# Crystals that contain tin: net spin moment per atom and degree of spin polarisation near the Fermi level

The table lists the net spin moment per atom and degree of spin polarisation near the Fermi level of 11 crystals that contain tin. All values were calculated with r2SCAN in VASP. All geometries had been optimized with PBEsol before this work.

| crystal | net moment per atom (μB) | degree of spin polarisation (%) |
|---|---|---|
| FeSn2 (I4/mcm) | 0.59 | 6.99 |
| CoSn (CsCl type) | 0.48 | 25.26 |
| MnCu2Sn (Cmcm) | 0.94 | 26.02 |
| ZrFe2Sn2 (I4/mmm) | 1.10 | 26.04 |
| Fe3Sn (P6_3/mmc) | 1.89 | 30.17 |
| Mn6SiSnC2 (P4/mmm) | 1.52 | 34.64 |
| CaMnSn (P4/nmm) | 1.43 | 35.83 |
| MnFeSn (P6_3/mmc) | 1.89 | 75.21 |
| CeAuSn (P6_3mc) | 0.35 | 88.22 |
| Sr2RuSnO6 (P4/mmm) | 0.20 | 90.73 |
| BaMn2SnO6 (P4/mmm) | 0.60 | 91.45 |

The highest degree of spin polarisation near the Fermi level in the table belongs to BaMn2SnO6 (91.45 %). The lowest degree of spin polarisation near the Fermi level belongs to FeSn2 (6.99 %). Degree of spin polarisation near the Fermi level and net spin moment per atom vary without a clear pattern across the table.